Density and volume per atom across elemental crystals

Here are 19 elemental crystals with their density and volume per atom. The values come from r2SCAN calculations run in the unnamed plane-wave code.

| crystal | structure | density (g/cm³) | volume per atom (Å³) |
|---|---|---|---|
| Na | P-3m1 | 1.01 | 37.81 |
| Rb | fcc | 1.43 | 99.42 |
| Sc | fcc | 2.96 | 25.19 |
| Y | I4/mmm | 4.49 | 32.89 |
| Te | P3_221 | 5.82 | 36.41 |
| Ga | Cmcm | 6.38 | 18.16 |
| Te | Pmc2_1 | 6.48 | 32.72 |
| Sn | R-3m | 6.92 | 28.49 |
| Nb | Pm-3m | 7.75 | 19.92 |
| Cu | Pm-3m | 7.93 | 13.30 |
| Nb | I4_1/amd | 8.12 | 19.00 |
| Ni | I4/mmm | 8.46 | 11.52 |
| Co | P6_3/mmc | 9.16 | 10.69 |
| Ag | Pm-3n | 10.04 | 17.85 |
| Tl | I4/mmm | 11.38 | 29.82 |
| Rh | R-3m | 12.43 | 13.75 |
| Ir | diamond | 15.14 | 21.08 |
| W | P6_3/mmc | 18.18 | 16.79 |
| Ir | Pm-3m | 19.22 | 16.61 |

- Of all the crystals listed, Rb has the largest volume per atom and Co the smallest volume per atom: 99.42 Å³ and 10.69 Å³, respectively.
- As a rule, a larger volume per atom goes along with a lower density in this table, though it doesn't hold for every pair.
- One exception is Ir (diamond) compared with Cu: the volume per atom of Ir (diamond) is larger (21.08 Å³ against 13.30 Å³), but its density is higher, at 15.14 g/cm³ against 7.93 g/cm³.
- Ir (diamond) has the larger volume per atom but is still the denser of the two, because its atoms are heavier on average: 192 u against 64 u for Cu. Density is mean atomic mass over volume per atom, so that accounts for it fully.